**Mean nearest-neighbour distance and density in crystals that contain gallium, computed values**

Here you find calculated mean nearest-neighbour distance and density for 7 crystals that contain gallium. The method is optB88-vdW, and the program is CP2K. Note the difference: the mean atomic mass is not computed. It is fixed by the formula.

<table>
<tr><th>crystal</th><th>mean nearest-neighbour distance (Å)</th><th>mean atomic mass (u)</th><th>density (g/cm³)</th></tr>
<tr><td>Y2Al2GaInN6 (P1)</td><td>2.00</td><td>41.70</td><td>4.997</td></tr>
<tr><td>Ga2PN (P-6m2)</td><td>2.11</td><td>46.11</td><td>3.686</td></tr>
<tr><td>AlGaO3 (R3c)</td><td>1.90</td><td>28.94</td><td>5.136</td></tr>
<tr><td>Ga4PN3 (P-43m)</td><td>2.06</td><td>43.99</td><td>5.229</td></tr>
<tr><td>Ga4Bi3Sb (P-43m)</td><td>2.76</td><td>128.45</td><td>6.439</td></tr>
<tr><td>GaTe (R3m)</td><td>2.60</td><td>98.66</td><td>5.141</td></tr>
<tr><td>GaAlAs2 (P-4m2)</td><td>2.49</td><td>61.64</td><td>4.296</td></tr>
</table>

The mean nearest-neighbour distance spans from 1.90 Å for AlGaO3 to 2.76 Å for Ga4Bi3Sb. Here mean atomic mass and mean nearest-neighbour distance follow the same order. Every crystal keeps its place in both lists.